Listed below are 17 crystals of two elements together with their density and mean nearest-neighbour distance. These values were obtained from calculations with PBE+D3 performed in SIESTA. The column for the mean atomic mass was determined by the formula of each compound, not by the calculations.

| crystal | structure | mean atomic mass (u) | density (g/cm³) | mean nearest-neighbour distance (Å) |
|---|---|---|---|---|
| BeO | wurtzite | 12.51 | 2.998 | 1.65 |
| Al2O3 | Cmcm | 20.39 | 4.081 | 1.89 |
| GaN | zinc blende | 41.87 | 5.941 | 1.97 |
| BP | zinc blende | 20.89 | 2.943 | 1.97 |
| SiO2 | fluorite | 20.03 | 4.125 | 1.99 |
| Li2O | antifluorite | 9.96 | 2.041 | 1.99 |
| CdO | zinc blende | 64.20 | 6.269 | 2.23 |
| AgP2 | P2_1/c | 56.61 | 4.961 | 2.30 |
| SiSe2 | Ibam | 62.01 | 3.693 | 2.32 |
| NaF | rock salt | 20.99 | 2.763 | 2.33 |
| CdS | zinc blende | 72.23 | 4.829 | 2.53 |
| MgCl2 | CdI2 type | 31.74 | 2.324 | 2.53 |
| InSe | P6_3/mmc | 96.90 | 5.295 | 2.69 |
| PI3 | R-3 | 102.92 | 4.955 | 2.71 |
| LiBr | rock salt | 43.42 | 3.598 | 2.72 |
| InTe | R3m | 121.21 | 5.450 | 2.84 |
| CdI2 | P6_3mc | 122.07 | 5.600 | 3.02 |

The mean nearest-neighbour distance ranged from 1.65 Å for BeO to 3.02 Å for CdI2. On the whole, the mean nearest-neighbour distance increased with the mean atomic mass, so that crystals with a higher mean atomic mass mostly had a larger mean nearest-neighbour distance. This did not hold for CdO and MgCl2. The mean atomic mass of CdO, 64.20 u, exceeded that of MgCl2, 31.74 u, but the mean nearest-neighbour distance of CdO was smaller, at 2.23 Å against 2.53 Å.